## Summary: density, volume per atom and density of states near the Fermi level of crystals of space group Cmcm

For 9 crystals of space group Cmcm I computed the density, volume per atom and density of states near the Fermi level with r2SCAN+rVV10 in the unnamed code. The table gives the results. Unlike the other columns, the mean atomic mass follows directly from the formula.

| crystal | density (g/cm³) | volume per atom (Å³) | mean atomic mass (u) | DOS within 0.2 eV of the Fermi level (states/eV per atom) |
|---|---|---|---|---|
| Si2Te | 3.934 | 25.856 | 61 | 0.09 |
| Sn2Te | 5.587 | 36.164 | 122 | 0.10 |
| Ge2Te | 5.438 | 27.774 | 91 | 0.11 |
| SrCuSO | 4.440 | 18.628 | 50 | 0.17 |
| TiSi2 | 4.091 | 14.077 | 35 | 0.24 |
| Ag2Sn | 9.495 | 19.496 | 111 | 0.27 |
| ScZnAu | 9.597 | 17.724 | 102 | 0.38 |
| CoPbH3 | 8.026 | 11.137 | 54 | 0.44 |
| ZrNi | 7.597 | 16.385 | 75 | 0.55 |

Crystals with a higher density mostly have a higher density of states near the Fermi level as well. An exception to this tendency: Sn2Te has a density of 5.587 g/cm³, above the 4.091 g/cm³ of TiSi2, but its density of states near the Fermi level (0.10 states/eV per atom) is lower than that of TiSi2 (0.24 states/eV per atom). The series Si2Te 3.934 g/cm³, Ge2Te 5.438 g/cm³, Sn2Te 5.587 g/cm³ changes a single element down its group, and the density rises step by step. For the 3 crystals that contain tellurium, the density averages 4.986 g/cm³, while the others average 7.208 g/cm³. Of all entries, ScZnAu shows the highest density, at 9.597 g/cm³, while the lowest density belongs to Si2Te, at 3.934 g/cm³.